The table lists 10 crystals that contain nitrogen with their bulk modulus, minimum optical phonon frequency, Young's modulus and maximum zone-centre phonon frequency without LO shift, all calculated with PET-MAD-S 1.6 in UPET.

| crystal | structure | bulk modulus (GPa) | min. optical phonon at Γ (cm⁻¹) | Young's modulus (GPa) | max. phonon at Γ, no LO shift (cm⁻¹) |
|---|---|---|---|---|---|
| Ta2PN2Cl | Pc | 150.7 | 85.00 | 163 | 708.31 |
| CaScAgN2 | R3m | 86.2 | 95.13 | 95 | 496.46 |
| RuWCN | Pmn2_1 | 273.0 | 120.47 | 168 | 724.24 |
| TaMoN2 | Pmm2 | 245.6 | 134.31 | 351 | 556.90 |
| YScAlN3 | P3m1 | 188.6 | 151.33 | 300 | 705.80 |
| Nb4Si2CN | P-3m1 | 209.0 | 115.52 | 271 | 562.35 |
| TiSi2Ge3N8 | Pm | 193.4 | 115.08 | 200 | 981.40 |
| Ti4C3N | Pm-3m | 255.1 | 253.88 | 441 | 592.10 |
| TiTaNbN3 | Pmm2 | 271.4 | 137.20 | 532 | 712.06 |
| KLiPbN2 | P-4m2 | 49.0 | 80.52 | 42 | 473.51 |

No crystal here has a minimum optical phonon frequency above that of Ti4C3N, which is 253.88 cm⁻¹, and none has one below that of KLiPbN2, which is 80.52 cm⁻¹. Crystals with a higher minimum optical phonon frequency mostly have a higher Young's modulus as well, though not in every case. Compare CaScAgN2 and Ta2PN2Cl: the minimum optical phonon frequency is 95.13 cm⁻¹ for CaScAgN2 and 85.00 cm⁻¹ for Ta2PN2Cl, while the Young's modulus is 95 GPa and 163 GPa. So here the higher minimum optical phonon frequency goes with the lower Young's modulus. Whether every crystal listed here can actually be made is not something these calculations tell us. Some are known only on paper.